### Calculated formation energy, minimum direct gap and mean nearest-neighbour distance for crystals of three elements

The table gives calculated values of the formation energy, minimum direct gap and mean nearest-neighbour distance for 16 crystals of three elements. The calculations were done in VASP with PBEsol. The mean atomic mass is included for comparison. It is found from the formula rather than from the calculations.

| crystal | structure | formation energy (eV/atom) | minimum direct gap (eV) | mean nearest-neighbour distance (Å) | mean atomic mass (u) |
|---|---|---|---|---|---|
| CsHF2 | I4/mcm | −2.3298 | 6.57 | 1.6267 | 43.0 |
| CaBeO2 | I-42d | −2.7831 | 4.88 | 1.8269 | 20.3 |
| AlTlF4 | C2/c | −2.9934 | 4.41 | 1.9468 | 51.2 |
| MgCd3O4 | Amm2 | −1.4021 | 0.29 | 2.0755 | 53.2 |
| Ba2Zr7O16 | R-3 | −3.4677 | 4.04 | 2.1365 | 46.8 |
| Zr3Hf2O10 | I4/mmm | −3.5604 | 3.51 | 2.1824 | 52.7 |
| Cu6Br3N | Fm-3m | 0.2218 | 0.55 | 2.1968 | 63.5 |
| HfSnO3 | cubic perovskite | −2.5259 | 1.70 | 2.2167 | 69.0 |
| Rb2PtCl6 | Fm-3m | −1.3070 | 1.80 | 2.5813 | 64.3 |
| Zn3CdTe4 | Amm2 | −0.3809 | 0.90 | 2.6519 | 102.4 |
| Na2MgSe2 | Ibam | −1.1174 | 2.08 | 2.6858 | 45.6 |
| Al2In3Sb5 | Imm2 | −0.0835 | 0.27 | 2.7234 | 100.7 |
| HgPbSe2 | P-4m2 | −0.2182 | 0.58 | 2.7683 | 141.4 |
| Ag2IBr | Amm2 | −0.2752 | 0.89 | 2.7777 | 105.6 |
| Ca5Br8Cl2 | P4/n | −2.2229 | 4.34 | 2.8925 | 60.7 |
| TlAsI4 | Cmmm | −0.4531 | 0.49 | 2.9247 | 131.2 |

As a rough trend, the mean atomic mass is higher for crystals whose mean nearest-neighbour distance is larger. Ca5Br8Cl2 departs from this tendency: its mean nearest-neighbour distance is larger than that of Zn3CdTe4 (2.8925 Å against 2.6519 Å), yet its mean atomic mass is lower (60.7 u against 102.4 u). Among these crystals, the mean nearest-neighbour distance is largest for TlAsI4 (2.9247 Å) and smallest for CsHF2 (1.6267 Å). Zn3CdTe4 and Na2MgSe2 are almost equal in mean nearest-neighbour distance, at 2.6519 Å and 2.6858 Å, yet they differ clearly in mean atomic mass, which is 102.4 u for Zn3CdTe4 and 45.6 u for Na2MgSe2.